Crystals of space group P31m compared by volume per atom, formation energy and band gap

Collected here are 10 crystals of space group P31m together with their volume per atom, formation energy and band gap, as calculated in Quantum ESPRESSO with PBEsol. The mean atomic mass in the table is not a result of the calculations but follows directly from the formula.

| crystal | mean atomic mass (u) | volume per atom (Å³) | formation energy (eV/atom) | band gap (eV) |
|---|---|---|---|---|
| TaVCN | 64.5 | 9.87 | -0.76 | 0.00 |
| AlGa5N6 | 38.3 | 11.23 | -0.76 | 2.26 |
| Ta2NbCr3N6 | 57.9 | 11.39 | -0.72 | 0.00 |
| TaNbN | 96.0 | 13.15 | -1.10 | 0.00 |
| AlGa2In3N6 | 49.6 | 13.19 | -0.39 | 0.56 |
| AlIn5N6 | 57.1 | 14.54 | -0.26 | 0.28 |
| AlGa5P6 | 46.8 | 20.14 | -0.43 | 1.39 |
| AlGa5As6 | 68.8 | 22.73 | -0.32 | 0.57 |
| Zn5CdTe3Se3 | 88.3 | 26.01 | -0.49 | 0.54 |
| Zn3CdHg2Te3Se3 | 110.8 | 28.21 | -0.32 | 0.00 |

On the whole, the formation energy is higher where the volume per atom is larger, although the rule is not strict. Not every pair fits, however. Compared with AlIn5N6, Zn5CdTe3Se3 has the larger volume per atom, 26.01 Å³ against 14.54 Å³, and still its formation energy of -0.49 eV/atom is lower than the -0.26 eV/atom of AlIn5N6. TaNbN and AlGa2In3N6 have nearly the same volume per atom, 13.15 Å³ and 13.19 Å³, but clearly different formation energies, -1.10 eV/atom and -0.39 eV/atom.